Let us work through a set of 10 crystals of space group Fm-3m. Their volume per atom, Young's modulus and bulk modulus were calculated with SevenNet at the SevenNet-0 level and are listed below. The mean atomic mass is not a result of the calculations. It follows directly from the chemical formula.

| crystal | volume per atom (Å³) | Young's modulus (GPa) | mean atomic mass (u) | bulk modulus (GPa) |
|---|---|---|---|---|
| HfNbIr6 | 15.33 | 169 | 178.09 | 296.4 |
| Fe3Mo | 12.31 | 151 | 65.87 | 200.0 |
| Rb2CdHgF6 | 19.09 | 44 | 59.79 | 50.5 |
| Ba2RuSnO6 | 14.23 | 165 | 59.04 | 137.6 |
| BaSrRu2O6 | 13.04 | 141 | 52.31 | 142.3 |
| Sr2TiTaO6 | 12.92 | 204 | 50.01 | 163.2 |
| Cs2SiF6 | 20.66 | 11 | 45.32 | 13.6 |
| K2CoAgF6 | 15.22 | 27 | 35.90 | 42.1 |
| Li3Sb | 17.52 | 40 | 35.65 | 38.8 |
| TiSnF6 | 19.91 | 30 | 35.07 | 43.7 |

In most rows, the bulk modulus is higher when the Young's modulus is higher. This is a tendency rather than a strict rule. A departure from this is found for Ba2RuSnO6 and Fe3Mo. Although the Young's modulus of Ba2RuSnO6 is higher (165 GPa versus 151 GPa), its bulk modulus is lower (137.6 GPa versus 200.0 GPa). Reading down the Young's modulus column, Sr2TiTaO6 has the highest value at 204 GPa, and Cs2SiF6 has the lowest at 11 GPa.